My calculations with SevenNet-l3i5 in SevenNet gave the formation energy and shear modulus of the 8 crystals that contain copper shown in the table. The column with the mean atomic mass only depends on the formula, so it is not a calculated result.

| crystal | structure | mean atomic mass (u) | formation energy (eV/atom) | shear modulus (GPa) |
|---|---|---|---|---|
| Cu2AgIr | C2/m | 107 | 0.271 | 49.82 |
| Cu2SiO3 | Cmc2_1 | 34 | -1.454 | 17.51 |
| AlGaCu2O4 | P-3m1 | 36 | -1.698 | 64.07 |
| NbCo3Cu3Ru | P-4m2 | 70 | 0.137 | 46.66 |
| Sr2Cd5Cu5 | P-6m2 | 88 | -0.101 | 16.67 |
| Zn3CuO4 | Cm | 40 | -1.134 | 24.71 |
| Cu2As2O7 | C2 | 35 | -0.900 | 26.32 |
| Cd2Cu2SeS3 | Cm | 66 | -0.323 | 11.88 |

At the top of the range for shear modulus is AlGaCu2O4 with 64.07 GPa, and at the bottom is Cd2Cu2SeS3 with 11.88 GPa. As far as this table shows, the mean atomic mass does not follow the shear modulus in any obvious way.